### Computed band gap, lattice parameter a and density for crystals with the rock-salt structure

For 14 crystals with the rock-salt structure, we calculated band gap, lattice parameter a and density with r2SCAN+D3(BJ) in GPAW 26.7.0. The results are in the table.

```
crystal  band gap (eV)  a (Å)  density (g/cm³)
BN               1.399   3.48             3.90
LiH              3.600   3.97             0.85
AlN              5.545   4.03             4.16
GeC              0.000   4.32             6.96
HgF              0.000   5.19            10.44
CuTe             0.000   5.42             7.98
MgSe             2.526   5.44             4.27
CuI              0.000   5.68             6.90
RbH              3.301   5.94             2.76
LiI              5.008   5.96             4.19
BaSe             2.303   6.62             4.94
SrTe             2.137   6.67             4.83
KI               4.681   7.01             3.20
BaTe             1.923   7.04             5.05
```

Crystals with a larger band gap mostly have a lower density. AlN and LiH break the trend. With 5.545 eV, the band gap of AlN is larger than the 3.600 eV of LiH. The density of AlN is higher, though: 4.16 g/cm³ against 0.85 g/cm³.